This table covers 16 crystals of the CsCl type. Its columns give the lattice parameter a and maximum zone-centre phonon frequency without LO shift. The numbers come from CHGNet 0.3.0 calculations run in the chgnet package. The average atomic mass is given for reference. It follows from the formula of each crystal.

| crystal | a (Å) | max. phonon at Γ, no LO shift (cm⁻¹) | mean atomic mass (u) |
|---|---|---|---|
| LaHg | 3.92 | 65 | 169.8 |
| HfSb | 3.55 | 63 | 150.1 |
| RbAu | 4.21 | 51 | 141.2 |
| MgAu | 3.31 | 156 | 110.6 |
| InRh | 3.25 | 94 | 108.9 |
| LiAu | 3.13 | 195 | 102.0 |
| ZrRu | 3.28 | 44 | 96.1 |
| ScAg | 3.44 | 103 | 76.4 |
| TiRh | 3.11 | 116 | 75.4 |
| ScRu | 3.21 | 96 | 73.0 |
| MgAg | 3.34 | 163 | 66.1 |
| MgPd | 3.19 | 139 | 65.4 |
| FeCo | 2.83 | 193 | 57.4 |
| AlFe | 2.87 | 260 | 41.4 |
| BeNi | 2.60 | 262 | 33.9 |
| LiMg | 3.44 | 247 | 15.6 |

The maximum zone-centre phonon frequency without LO shift is highest for BeNi. Its value is 262 cm⁻¹. The maximum zone-centre phonon frequency without LO shift is lowest for ZrRu. Its value is 44 cm⁻¹. A pattern appears when we sort by maximum zone-centre phonon frequency without LO shift. As the maximum zone-centre phonon frequency without LO shift becomes higher, the mean atomic mass mostly becomes lower. Some crystals may break the pattern. Here is one exception. The maximum zone-centre phonon frequency without LO shift of MgAu is 156 cm⁻¹, and that of ScRu is 96 cm⁻¹. So MgAu has the higher maximum zone-centre phonon frequency without LO shift. But the mean atomic mass of MgAu is higher: 110.6 u, compared with 73.0 u for ScRu.